This table holds calculated values of the minimum direct gaps for 9 crystals of three elements. The calculations were done in GPAW at the PW91 level. The crystal structures were not relaxed with the same method. That step had already been done with LDA. The mean atomic mass is simply worked out from the formula, so it is not a result of the calculations.

| crystal | structure | mean atomic mass (u) | minimum direct gap (eV) |
|---|---|---|---|
| NaAu3S2 | Fd-3m | 113.00 | 0.3 |
| HfTiC2 | P6_3mc | 62.59 | 0.6 |
| InAlN2 | P3m1 | 42.45 | 1.1 |
| ZrTiC2 | P6_3mc | 40.78 | 0.5 |
| Sr2CaF6 | P-3m1 | 36.59 | 7.5 |
| K3NaS2 | Fd-3m | 34.07 | 1.9 |
| TiSiC2 | P6_3mc | 24.99 | 1.2 |
| ScAlN2 | R-3m | 24.99 | 2.6 |
| NaLi3S2 | Fd-3m | 17.99 | 3.4 |

For the minimum direct gap, the two extremes are Sr2CaF6, at 7.5 eV, and NaAu3S2, at 0.3 eV. Crystals with a higher mean atomic mass mostly have a smaller minimum direct gap, although this is a tendency rather than a strict rule. An exception appears with Sr2CaF6 and TiSiC2. The minimum direct gap of Sr2CaF6 is larger (7.5 eV, against 1.2 eV for TiSiC2), even though Sr2CaF6 has the higher mean atomic mass (36.59 u, against 24.99 u). The 3 crystals that contain titanium have a mean minimum direct gap of 0.8 eV, while the others have a mean of 2.8 eV.